Crystals of two elements: formation energy, volume per atom and Fermi velocity

For 10 crystals of two elements, formation energy, volume per atom and Fermi velocity were computed with SCAN, using VASP, and are collected below. For reference, the mean atomic mass is read off the formula rather than calculated.

```
crystal   structure  mean atomic mass (u)  formation energy (eV/atom)  volume per atom (Å³)  mean Fermi velocity (×10⁵ m/s)
YTe         WC type                   108                       -1.44                 29.48                            2.84
WMo3           P2/m                   118                       -0.01                 15.61                            7.80
TiN       rock salt                    31                       -1.99                  9.49                            7.38
CoGe2      fluorite                    68                       -0.15                 14.48                            6.48
InTe      rock salt                   121                       -0.33                 30.03                           10.04
VPd3     Cu3Au type                    93                       -0.28                 14.33                            2.46
RuSi      rock salt                    65                        0.08                 14.00                            3.78
TaPd      CsCl type                   144                        0.01                 16.28                            4.15
ScB2         P6/mmm                    22                       -0.88                  9.99                            6.28
TaNi         P4/nmm                   120                       -0.23                 13.99                            4.68
```

As a rule, though with exceptions, the volume per atom is larger in crystals whose mean atomic mass is higher. An exception is TaNi against CoGe2. Its mean atomic mass is higher (120 u against 68 u), yet its volume per atom is smaller (13.99 Å³ against 14.48 Å³). Similar mean atomic mass does not mean similar volume per atom here. InTe (121 u) and TaNi (120 u) reach 30.03 Å³ and 13.99 Å³ respectively.